The table below lists the change in volume per atom, maximum gap near the Fermi level and distance to the site's neighbours of 18 antimony-doped crystals, calculated with PBEsol in GPAW.

| crystal | crystal structure | defect | change in volume (%) | max. gap near the Fermi level (eV) | mean distance to neighbours (Å) |
|---|---|---|---|---|---|
| Si5Ge | C2/m | Sb-doped, cell of 36 atoms | 1.4 | 0.21 | 2.58 |
| SiGe2 | F222 | Sb-doped, −1% biaxial strain in the (110) plane, cell of 30 atoms | 1.6 | 0.22 | 2.63 |
| Si2Ge | Pm | Sb-doped, cell of 24 atoms | 1.9 | 0.27 | 2.59 |
| SiGe | Pmma | Sb-doped, cell of 32 atoms | 1.5 | 0.27 | 2.61 |
| Si9Sn | I-4m2 | Sb-doped, cell of 50 atoms | -0.2 | 0.29 | 2.57 |
| Si | diamond | Sb-doped, cell of 32 atoms | 1.4 | 0.38 | 2.57 |
| Si4SnC5 | P3m1 | Sb-doped, cell of 40 atoms | 2.0 | 0.41 | 2.09 |
| GeSnO4 | Cmmm | Sb-doped, cell of 24 atoms | 1.8 | 0.45 | 2.03 |
| SnC | wurtzite | Sb-doped, cell of 36 atoms | 0.5 | 0.90 | 2.16 |
| Ge3N4 | I-43d | Sb-doped, cell of 28 atoms | 3.4 | 1.01 | 2.06 |
| LiGaSe2 | Pna2_1 | Sb-doped, cell of 32 atoms | 1.6 | 1.12 | 2.76 |
| Ga2CdS4 | I-4 | Sb-doped, cell of 35 atoms | 2.6 | 1.18 | 2.68 |
| ZnTe | zinc blende | Sb-doped, cell of 32 atoms | -0.3 | 1.19 | 2.56 |
| ZrPtSi | half-Heusler | Sb-doped, cell of 24 atoms | 1.9 | 1.30 | 2.71 |
| NaSn2BiO6 | R3 | Sb-doped, cell of 30 atoms | 1.6 | 1.44 | 2.07 |
| SiC | P3m1 | Sb-doped, cell of 40 atoms | 2.1 | 1.62 | 2.06 |
| BeTe | zinc blende | Sb-doped, cell of 32 atoms | -0.4 | 1.63 | 2.40 |
| TiSnO4 | F-43m | Sb-doped, cell of 24 atoms | 3.0 | 2.15 | 1.91 |

No clear link between the change in volume per atom and the maximum gap near the Fermi level shows up in these results. Looking at the change in volume per atom, Sb-doped BeTe is at the low end of the table with -0.4 % and Sb-doped Ge3N4 at the high end with 3.4 %.